On the band gap and formation energy of crystals of space group C2/m that contain manganese

The table below lists the band gap and formation energy of 10 crystals of space group C2/m that contain manganese, which I calculated with r2SCAN in VASP 6.6.1. The column with the mean atomic mass needs no calculation, since the formula already fixes it.

```
crystal      band gap (eV)  formation energy (eV/atom)  mean atomic mass (u)
MnH4Cl2O2             3.05                     −1.2577                 17.99
MnH4Br2O2             2.96                     −1.1748                 27.86
Na2MnO3               1.97                     −2.0332                 24.82
Ca2Mn3O8              1.88                     −2.5454                 28.69
Mg2Mn3O8              1.80                     −2.3885                 26.26
Ti3NbMn4              0.00                     −0.0513                 57.03
VMnAlB2               0.00                     −0.4995                 30.90
MnFe3                 0.00                      0.6874                 55.62
Ti3TaMn4              0.00                     −0.0784                 68.04
MnCr3Co4Ge4           0.00                     −0.0992                 61.43
```

Where the band gap is larger, the mean atomic mass is mostly lower. Not every pair fits. For MnH4Br2O2 and Na2MnO3 the band gap is 2.96 eV and 1.97 eV, the mean atomic mass 27.86 u and 24.82 u, so MnH4Br2O2 has the higher mean atomic mass in spite of its larger band gap. The 5 crystals that contain oxygen have a mean band gap of 2.33 eV, the others one of 0.00 eV.